Films that contain oxygen: calculated electron affinity, band gap and ionisation energy

The table below lists the electron affinity, band gap and ionisation energy of 9 films that contain oxygen, calculated with LDA in Quantum ESPRESSO 7.5. The structures were not relaxed with the method used for these calculations. They come from an earlier relaxation with r2SCAN.

```
crystal        crystal structure    film  electron affinity (eV)  band gap (eV)  ionisation energy (eV)
TaAlO4(001)                 P2/c   9.8 Å                     4.1            2.9                     7.1
SnSiO4(010)             P2_12_12   7.4 Å                     5.7            1.7                     7.3
Y2O3(0001)                 P-3m1   5.8 Å                     2.9            3.8                     6.7
CsClO3(11-20)                R3m   6.3 Å                     1.3            5.3                     6.6
MgO(10-10)              wurtzite  11.4 Å                     2.8            2.9                     5.7
SiGeO4(001)              P-42_1m  16.8 Å                     5.6            1.0                     6.6
V2O5(100)                   Pmmn   5.3 Å                     6.1            2.5                     8.6
ScOF(010)                 P2_1/c   7.7 Å                     1.4            2.8                     4.2
Al2Ge2O7(001)               C2/c   4.6 Å                     3.5            3.3                     6.8
```

- Sorting the table by band gap shows the electron affinity mostly decreasing as the band gap increases.
- The rule does not hold for every pair. Although Al2Ge2O7(001) has the larger band gap (3.3 eV, compared with 2.8 eV for ScOF(010)), its electron affinity of 3.5 eV is larger than the 1.4 eV of ScOF(010).
- Of all the crystals in the table, CsClO3(11-20) has the largest band gap (5.3 eV) and SiGeO4(001) has the smallest band gap (1.0 eV).